Computed band gaps for a set of crystals of space group R-3

The following table lists 9 crystals of space group R-3 together with their band gaps, values that were obtained from HSEsol calculations carried out in the unnamed plane-wave code. Structural relaxation had been performed earlier with PBE, and the resulting crystal structures were used as they were. The column of mean atomic masses stands apart from the rest, as these values follow from the formula rather than from the calculations.

```
crystal,band gap (eV),mean atomic mass (u)
MgTiO3,5.2,24
ZnPtF6,4.1,47
MgSnB2O6,5.3,26
Li2NbBiO6,2.5,41
SrSnB2O6,5.3,32
NiPtF6,4.0,46
PdPtF6,0.0,52
NaNbO3,5.6,33
La2AlFeO6,3.6,46
```

Within this set, NaNbO3 has the largest band gap, at 5.6 eV, whereas PdPtF6 has the smallest band gap, at 0.0 eV. Looking across the table, the band gap is mostly smaller where the mean atomic mass is higher, even if this does not hold for every pair of crystals. ZnPtF6 runs against this tendency: its mean atomic mass of 47 u is higher than that of Li2NbBiO6 (41 u), yet its band gap, 4.1 eV, is larger than the 2.5 eV found for Li2NbBiO6. The mean band gap is 4.6 eV among the 6 crystals that contain oxygen and 2.7 eV among those that do not.